### Crystals of space group R3m that contain tellurium: band gap, mean nearest-neighbour distance and density

Take 15 crystals of space group R3m that contain tellurium. Their band gap, mean nearest-neighbour distance and density, as listed below, were obtained from vdW-DF-C09 calculations in SIESTA 5.4.2. One column is different. The mean atomic mass comes from the formula, not from the calculations.

| crystal | band gap (eV) | mean nearest-neighbour distance (Å) | density (g/cm³) | mean atomic mass (u) |
|---|---|---|---|---|
| Al2TeSe | 1.00 | 2.57 | 3.86 | 65.13 |
| Ga2TeSe | 0.28 | 2.52 | 5.20 | 86.50 |
| ScSbTe2Se | 0.16 | 2.88 | 5.82 | 100.18 |
| In2Ge2Te4S | 0.00 | 2.84 | 6.05 | 101.93 |
| InSbTeSe2 | 0.18 | 2.87 | 6.18 | 104.42 |
| SbAsTe2Se | 0.24 | 2.92 | 6.19 | 106.17 |
| AlSbTe3 | 0.00 | 2.89 | 6.04 | 106.31 |
| ScGeSbTe4 | 0.00 | 2.92 | 5.96 | 107.11 |
| ZnCdTe2 | 0.72 | 2.71 | 5.62 | 108.25 |
| In2TeSe | 0.00 | 2.76 | 5.59 | 109.05 |
| GaSbTe3 | 0.00 | 2.92 | 6.55 | 114.86 |
| InTe | 0.19 | 2.83 | 5.68 | 121.21 |
| Ge2Bi2Te4S | 0.41 | 2.93 | 6.80 | 122.85 |
| InSbTe3 | 0.00 | 3.00 | 6.61 | 123.88 |
| SnPb4TeSe4 | 0.33 | 3.08 | 7.77 | 139.10 |

In the table, SnPb4TeSe4 has the largest mean nearest-neighbour distance. That value is 3.08 Å. At the other end sits Ga2TeSe, with 2.52 Å. The mean nearest-neighbour distance and the density tend to move together. A larger mean nearest-neighbour distance usually comes with a higher density. There can be exceptions. Compare ScGeSbTe4 with InSbTeSe2. The mean nearest-neighbour distance is 2.92 Å for ScGeSbTe4 and 2.87 Å for InSbTeSe2. The density is 5.96 g/cm³ for ScGeSbTe4 and 6.18 g/cm³ for InSbTeSe2. So here the trend breaks, since the density of ScGeSbTe4 is lower. Now follow one group down the periodic table: Al2TeSe 2.57 Å, Ga2TeSe 2.52 Å, In2TeSe 2.76 Å. Only one element changes. The mean nearest-neighbour distance does not move in one direction all the way.